Table of band gap and mean nearest-neighbour distance for films that contain magnesium

The band gap and mean nearest-neighbour distance shown for these 10 films that contain magnesium come from PW91 calculations run in SIESTA.

```
crystal             crystal structure                     film  band gap (eV)  mean nearest-neighbour distance (Å)
MgZnO2(11-20)                    P3m1                    6.6 Å           2.30                                 1.94
MgO(001)                    rock salt                    6.3 Å           3.66                                 2.12
Mg2Zn2TeSe3(11-20)                  –   8 Å, Te at the surface           2.20                                 2.50
MgSe(11-20)                  wurtzite                   10.5 Å           2.84                                 2.57
MgZnTe2(100)                   Pmn2_1                    4.5 Å           3.07                                 2.67
MgTe(11-20)                  wurtzite                   16.0 Å           2.60                                 2.80
CaMg2Bi2(0001)                  P-3m1                    7.6 Å           0.55                                 2.97
Lu2Mg3Sc(11-20)                     –  10 Å, Sc at the surface           0.00                                 3.18
LuMg(11-20)                         –  10 Å, Lu at the surface           0.00                                 3.22
Lu2YMg3(11-20)                      –   10 Å, Y at the surface           0.00                                 3.23
```

In most cases, a crystal with a larger mean nearest-neighbour distance has a smaller band gap. One exception is MgZnTe2(100). It has a larger mean nearest-neighbour distance than MgZnO2(11-20), 2.67 Å against 1.94 Å, but a larger band gap, 3.07 eV against 2.30 eV. The tendency also fails for MgTe(11-20) compared with Mg2Zn2TeSe3(11-20). Although MgTe(11-20) has a larger mean nearest-neighbour distance, 2.80 Å against 2.50 Å, its band gap is larger: 2.60 eV against 2.20 eV.